**Calculated defect formation energy and maximum shift of a host atom for point defects in crystals that contain germanium**

Using VASP 6.6.1 at the r2SCAN level, we have calculated the defect formation energy and maximum shift of a host atom of 10 point defects in crystals that contain germanium, and the table below sets them side by side.

| crystal | crystal structure | defect | defect formation energy (eV) | max. shift of a host atom (Å) |
|---|---|---|---|---|
| GeSn2Te2Se | P3m1 | O interstitial, cell of 25 atoms | −0.8 | 1.014 |
| Ge3C | R3m | C-on-Ge antisite (next to 3 C), cell of 28 atoms | 2.6 | 0.454 |
| SiGeO4 | P2_1/c | O vacancy (next to 1 Ge and 2 Si), cell of 35 atoms | 5.8 | 0.301 |
| Ge2PbTe2Se | P3m1 | Ge-on-Pb antisite, cell of 24 atoms | 0.9 | 0.203 |
| Si5GeSn2 | Cmm2 | Ge-on-Sn antisite, cell of 32 atoms | −0.3 | 0.137 |
| Pt4SiGe | C2/m | Pt-on-Ge antisite, cell of 24 atoms | 2.5 | 0.109 |
| MnAlGe | P4/nmm | Mn vacancy, cell of 23 atoms | 0.9 | 0.081 |
| Si15Ge | Amm2 | Si vacancy (site 6 of 8), cell of 31 atoms | 3.8 | 0.077 |
| Ti4Si7Ge | C2 | Ge-on-Si antisite (site 4 of 5), cell of 24 atoms | 0.3 | 0.048 |
| Si2GeC | P3m1 | Si-on-Ge antisite (site 2 of 2), cell of 32 atoms | −0.3 | 0.030 |

For these crystals, knowing the defect formation energy tells us little about the maximum shift of a host atom, since the two are not clearly related here. We treat the defects as neutral, with energies that refer to exchanging atoms with the pure elements.